## Lattice parameters a of crystals with the rock-salt structure

The table lists the calculated lattice parameters a of 11 crystals with the rock-salt structure, obtained with PBEsol in GPAW. The mean atomic mass follows directly from the composition and is not a result of the calculations.

| crystal | a (Å) | mean atomic mass (u) |
|---|---|---|
| FeO | 4.26 | 35.92 |
| YN | 4.85 | 51.46 |
| AgBr | 5.68 | 93.89 |
| SnSb | 6.07 | 120.23 |
| MnO | 4.37 | 35.47 |
| InPd | 5.39 | 110.62 |
| CdS | 5.39 | 72.23 |
| TiC | 4.30 | 29.94 |
| LiCl | 5.07 | 21.20 |
| SnSe | 5.94 | 98.84 |
| ZrN | 4.54 | 52.62 |

FeO has the smallest lattice parameter a (4.26 Å), and SnSb the largest (6.07 Å). In most cases the mean atomic mass is higher where the lattice parameter a is larger. The tendency does not hold for LiCl and FeO: the lattice parameter a of LiCl is larger (5.07 Å against 4.26 Å), while its mean atomic mass is lower (21.20 u against 35.92 u).